The following table gathers calculated mean nearest-neighbour distance and density for 12 crystals of space group R3m. The calculations were performed in VASP at the PBEsol level. It should be borne in mind that the mean atomic mass follows from the formula rather than from the calculations.

| crystal | mean atomic mass (u) | mean nearest-neighbour distance (Å) | density (g/cm³) |
|---|---|---|---|
| Ni3Sn2IN | 79.20 | 2.10 | 7.723 |
| YBiTeSe | 126.11 | 2.97 | 7.134 |
| Zn3Hg5Se7S | 111.50 | 2.53 | 7.116 |
| MgCd2HgO4 | 64.21 | 2.11 | 6.911 |
| Ga3In4AsN6 | 59.10 | 2.07 | 6.479 |
| AlGaIn3N5 | 51.12 | 2.01 | 6.231 |
| AlB3Sb3As | 62.45 | 2.25 | 5.348 |
| CaMnSeS | 51.51 | 2.68 | 4.136 |
| NiPO3 | 27.53 | 1.72 | 4.021 |
| Al4SbAs3 | 56.81 | 2.48 | 3.858 |
| Al4SbAsP2 | 45.82 | 2.42 | 3.294 |
| LiCNO | 12.24 | 1.44 | 1.901 |

A higher mean atomic mass tends to accompany a higher density in this table. Compare Al4SbAs3 with AlGaIn3N5. With 56.81 u against 51.12 u, Al4SbAs3 has a higher mean atomic mass, yet its density of 3.858 g/cm³ is lower than the 6.231 g/cm³ of AlGaIn3N5. The atoms of Al4SbAs3 take up more room than those of AlGaIn3N5, at 24.4 Å³ per atom against 13.6 Å³. That is why Al4SbAs3 is the less dense of the two, even though its atoms are heavier on average. Of the crystals in the table, Ni3Sn2IN has the highest density, at 7.723 g/cm³, and LiCNO the lowest, at 1.901 g/cm³.